Calculations with r2SCAN in VASP 6.6.1 gave the density and mean nearest-neighbour distance of 13 crystals that contain ruthenium. The table below shows the results. The mean atomic mass was not computed in the calculations. It is derived from the formula.

| crystal | structure | density (g/cm³) | mean nearest-neighbour distance (Å) | mean atomic mass (u) |
|---|---|---|---|---|
| LiScRu2O6 | I-42m | 5.3 | 1.9932 | 35 |
| Ta2CuRu | P4/mmm | 14.3 | 2.7066 | 132 |
| NiPtRu2 | P3m1 | 14.1 | 2.5636 | 114 |
| TiRu2CN2 | I4/mmm | 8.1 | 2.0740 | 48 |
| RbRu2BiO6 | P4/mmm | 8.0 | 2.1090 | 59 |
| TiTaNb2Ru8 | R3m | 11.0 | 2.6728 | 102 |
| Nb2RuN3 | P-62m | 8.5 | 2.1954 | 55 |
| HfTiTaRuO8 | P-1 | 7.7 | 1.9815 | 53 |
| Ru3Mo | P-6m2 | 11.8 | 2.6646 | 100 |
| KRu2BiO6 | Imm2 | 7.5 | 2.0716 | 55 |
| Ni3Ru7 | Amm2 | 11.6 | 2.5549 | 88 |
| AuRuGe2 | Pmn2_1 | 11.2 | 2.4806 | 111 |
| TaRu2 | cubic Laves | 13.8 | 2.6782 | 128 |

Crystals with a larger mean nearest-neighbour distance mostly have a higher density as well. TiTaNb2Ru8 goes against this tendency when set beside NiPtRu2. Its mean nearest-neighbour distance is larger (2.6728 Å against 2.5636 Å). Its density is lower (11.0 g/cm³ against 14.1 g/cm³).

The table holds 4 crystals that contain oxygen. The mean density is 7.1 g/cm³ for these and 11.6 g/cm³ for the rest. Among these crystals, the density is highest for Ta2CuRu and lowest for LiScRu2O6. The values are 14.3 g/cm³ and 5.3 g/cm³.